Calculations with PBE, carried out in SIESTA 5.4.2, provide the density of states near the Fermi level and work function of the 9 films that contain nickel listed below. The calculations were performed on structures that had been relaxed beforehand with PBEsol.

```
crystal,crystal structure,film,DOS within 0.2 eV of the Fermi level (states/eV per atom),work function (eV)
Ni3PdPt2(100),–,"8 Å, Pt at the surface",1.46,5.2
Fe3Ni(111),Cu3Au type,4.0 Å,1.11,4.6
Fe2Ni(10-11),CdI2 type,5.9 Å,1.07,4.7
LaZnNi(10-10),P-62m,18.5 Å,0.75,2.1
Al3CoNi2(10-10),P-3m1,17.5 Å,0.64,4.2
ScMnNi2P2(010),Pmc2_1,6.9 Å,0.63,2.7
NiCuSe2S2(110),P2/m,11.6 Å,0.58,5.0
NiSe(11-20),R3m,9.8 Å,0.56,4.8
CoNiSi4(11-20),R-3m,7.5 Å,0.43,4.8
```

The highest density of states near the Fermi level in the table belongs to Ni3PdPt2(100) (1.46 states/eV per atom). The lowest belongs to CoNiSi4(11-20) (0.43 states/eV per atom). The work function and the density of states near the Fermi level of these crystals do not appear to be related in any clear way.